**Calculated minimum direct gaps of crystals that contain lead**

Using VASP at the HSE03 level, the minimum direct gaps were worked out for 14 crystals that contain lead, as the table shows. The calculations started from structures that had already been relaxed with PBE. The average atomic mass came from the formula alone, not from the calculations.

| crystal | minimum direct gap (eV) | mean atomic mass (u) |
|---|---|---|
| MoGePbO6 (P312) | 1.530 | 52 |
| SrSn2PbO6 (P4/mmm) | 3.277 | 63 |
| Ti2SnPb3O9 (Pmm2) | 2.889 | 65 |
| ZrSnPb2O6 (Amm2) | 3.122 | 72 |
| ZrHfPb2O6 (Amm2) | 3.745 | 78 |
| CdPbS2 (P3m1) | 2.462 | 96 |
| Cd4Pb2TeS5 (P3m1) | 1.677 | 96 |
| CdPbSe2 (P3m1) | 2.112 | 119 |
| Pb5TeS4 (R-3m) | 0.852 | 129 |
| Sn2PbTe2Se (P-3m1) | 0.343 | 130 |
| Pb2SeS (Pmm2) | 0.779 | 131 |
| CdPb3Te3S (Pmm2) | 1.224 | 144 |
| CdPbTe2 (P3m1) | 1.758 | 144 |
| Pb3TeSe2 (Immm) | 0.747 | 151 |

Crystals with a larger minimum direct gap mostly had a lower mean atomic mass. Not every pair followed this tendency. ZrHfPb2O6 had the larger minimum direct gap (3.745 eV against 1.530 eV for MoGePbO6), yet its mean atomic mass was higher: 78 u against 52 u. The series CdPbS2 2.462 eV, CdPbSe2 2.112 eV, CdPbTe2 1.758 eV replaced one element by the next one down its group, and the minimum direct gap dropped with each step.

Whether every one of these crystals could be made was not something the calculations could answer. Some were known only on paper.